The table below lists the calculated volume per atom, density of states near the Fermi level and formation energy of 7 crystals that contain tin, obtained with AM05 in VASP.

| crystal | structure | volume per atom (Å³) | DOS within 0.2 eV of the Fermi level (states/eV per atom) | formation energy (eV/atom) |
|---|---|---|---|---|
| FeNi2Sn3 | Cmmm | 16.6 | 0.61 | -0.21 |
| CuAuSn | I4/mmm | 17.7 | 0.29 | -0.13 |
| Ti3Mn3Sn2 | P-6m2 | 15.3 | 1.10 | -0.09 |
| Zr3Mn3Sn2 | P-6m2 | 18.4 | 0.98 | 0.00 |
| GaCuSn | I4mm | 17.9 | 0.39 | 0.07 |
| InCuSn | I4mm | 20.1 | 0.42 | 0.08 |
| TaGeSnC | Pmm2 | 19.3 | 0.50 | 0.60 |

The volume per atom ranges from 15.3 Å³ for Ti3Mn3Sn2 up to 20.1 Å³ for InCuSn. If the rows are compared pairwise, the one with the higher formation energy usually also has the larger volume per atom. Compare Ti3Mn3Sn2 with FeNi2Sn3. With -0.09 eV/atom against -0.21 eV/atom, Ti3Mn3Sn2 has the higher formation energy, and still its volume per atom is smaller: 15.3 Å³ against 16.6 Å³.